### The lattice parameter a and minimum optical phonon frequency of crystals of space group P3m1 from calculation

For 12 crystals of space group P3m1, the lattice parameter a and minimum optical phonon frequency were computed with VASP using AM05. The values are collected in the table below. Strictly speaking, the mean atomic mass is not an outcome of the calculations but a consequence of the composition given by the formula.

```
crystal,a (Å),min. optical phonon at Γ (cm⁻¹),mean atomic mass (u)
AlBN2,2.85,302,16
ScAlN2,3.33,207,25
Al2PN,3.46,144,25
GaAlAs2,4.01,64,62
SiGe,3.94,64,50
AlAgTe2,4.04,58,98
SiGe3,3.97,45,61
AlAgS2,3.50,41,50
LiAgF2,3.08,40,38
In2SbAs,4.46,36,107
AlCuTe2,4.25,35,86
CdHgSeS,4.25,30,106
```

- The table shows a general tendency for the mean atomic mass to decrease with increasing minimum optical phonon frequency, even if individual crystals depart from it.
- A comparison of GaAlAs2 with LiAgF2 runs the other way. With 64 cm⁻¹ against 40 cm⁻¹, the minimum optical phonon frequency of GaAlAs2 is higher, while its mean atomic mass, 62 u against 38 u, is higher.
- In the case of AlAgTe2 and AlAgS2, the trend fails as well. With 58 cm⁻¹, the minimum optical phonon frequency of AlAgTe2 is higher than that of AlAgS2 (41 cm⁻¹), whereas the mean atomic mass of AlAgTe2, at 98 u, is higher than the 50 u of AlAgS2.